Calculations with PBE in CP2K gave the substitution energy and density of states near the Fermi level of 7 aluminium-doped crystals that contain carbon shown in the table.

| crystal | crystal structure | defect | substitution energy (eV) | DOS within 0.4 eV of the Fermi level (states/eV per atom) |
|---|---|---|---|---|
| Si3Ge2C | Cm | Al-doped, cell of 36 atoms | -0.249 | 0.088 |
| TaSiC2 | P6_3mc | Al-doped, cell of 32 atoms | -0.457 | 0.314 |
| Si4Ge3C | Amm2 | Al-doped, cell of 32 atoms | -1.091 | 0.146 |
| MoSiC2 | P6_3mc | Al-doped, cell of 32 atoms | 0.220 | 0.447 |
| HfC | P6_3/mmc | Al-doped, cell of 32 atoms | 2.981 | 0.129 |
| Si5Ge3C2 | R3m | Al-doped, cell of 30 atoms | 0.228 | 0.149 |
| SiGe4C5 | Cm | Al-doped, cell of 30 atoms | -0.435 | 0.069 |

The largest value of substitution energy belongs to Al-doped HfC (2.981 eV), the smallest to Al-doped Si4Ge3C (-1.091 eV). Across the listed crystals, substitution energy and density of states near the Fermi level vary without a clear connection. Mean substitution energy: -0.387 eV for the 4 crystals that contain germanium, 0.915 eV for the rest.

The defect energies assume neutral defects and exchange of atoms with the pure elements.